# A table of density and volume per atom for crystals that contain titanium

We calculated the density and volume per atom of 16 crystals that contain titanium with LDA in the unnamed code, and the results are listed below. We did not calculate the mean atomic mass. It is simply worked out from the chemical formula.

| crystal | structure | density (g/cm³) | mean atomic mass (u) | volume per atom (Å³) |
|---|---|---|---|---|
| TiAu | CsCl type | 12.5 | 122.4 | 16.25 |
| TiTe2 | CdI2 type | 6.8 | 101.0 | 24.60 |
| TiPd3 | Cu3Au type | 10.8 | 91.8 | 14.08 |
| TiRh3 | Cu3Au type | 11.0 | 89.1 | 13.40 |
| TiCd | P4/nmm | 7.6 | 80.1 | 17.51 |
| Ti3Ag | Cu3Au type | 6.6 | 62.9 | 15.92 |
| TiSeS | P3m1 | 4.7 | 53.0 | 18.64 |
| TiSi | zinc blende | 2.8 | 38.0 | 22.64 |
| TiS2 | CdI2 type | 3.6 | 37.3 | 17.28 |
| Ti2C | Fd-3m | 4.7 | 35.9 | 12.70 |
| Ti8C5 | R-3m | 4.8 | 34.1 | 11.79 |
| TiAl2 | Cmmm | 3.7 | 33.9 | 15.12 |
| Ti3C2 | P6_3/mmc | 4.8 | 33.5 | 11.69 |
| TiB | zinc blende | 3.4 | 29.3 | 14.38 |
| K2TiF6 | P-3m1 | 3.4 | 26.7 | 13.14 |
| TiBe2 | cubic Laves | 3.5 | 22.0 | 10.41 |

The density and the mean atomic mass mostly go up together in this table: a higher density usually comes with a higher mean atomic mass. Ti3C2 goes against this: its density is higher than that of TiSi (4.8 g/cm³ against 2.8 g/cm³), yet its mean atomic mass is lower (33.5 u against 38.0 u).

Although the atoms of TiSi are heavier than those of Ti3C2, TiSi is the less dense of the two. This is because each atom occupies more space, 22.64 Å³ compared with 11.69 Å³. Density is mean atomic mass over volume per atom, so the volume wins out here. No crystal here goes above the density of TiAu, which is 12.5 g/cm³, or below that of TiSi, which is 2.8 g/cm³.